Results for crystals of space group Imm2 that contain oxygen: volume per atom and shear modulus

The following table gives calculated values of the volume per atom and shear modulus for 10 crystals of space group Imm2 that contain oxygen. All calculations were carried out with MACE-MPA-0 in MACE.

```
crystal     volume per atom (Å³)  shear modulus (GPa)
HfSiGeSnO8                10.669                 95.4
MgZnCdO3                  13.710                 31.2
K2La2Sb2O                 30.208                 16.7
NbVO4                     18.973                 19.8
MgZn6O7                   12.386                 42.3
In4AgAu3O8                15.583                 35.7
BeCo2O3                   10.349                 38.8
HfNb3O8                   12.434                 77.0
Mg2Zn2CoO5                 9.996                 73.1
ZrHfTiSiO8                11.134                 94.7
```

The volume per atom and the shear modulus largely ran against each other: a larger volume per atom usually came with a lower shear modulus. This did not hold for HfNb3O8 and BeCo2O3. The volume per atom of HfNb3O8 was larger (12.434 Å³ against 10.349 Å³), while its shear modulus was higher (77.0 GPa against 38.8 GPa). A further exception was HfSiGeSnO8. Its volume per atom (10.669 Å³) was larger than that of Mg2Zn2CoO5 (9.996 Å³), yet its shear modulus (95.4 GPa) was higher than the 73.1 GPa found for Mg2Zn2CoO5. The largest volume per atom in the table was that of K2La2Sb2O, 30.208 Å³, and the smallest was that of Mg2Zn2CoO5, 9.996 Å³.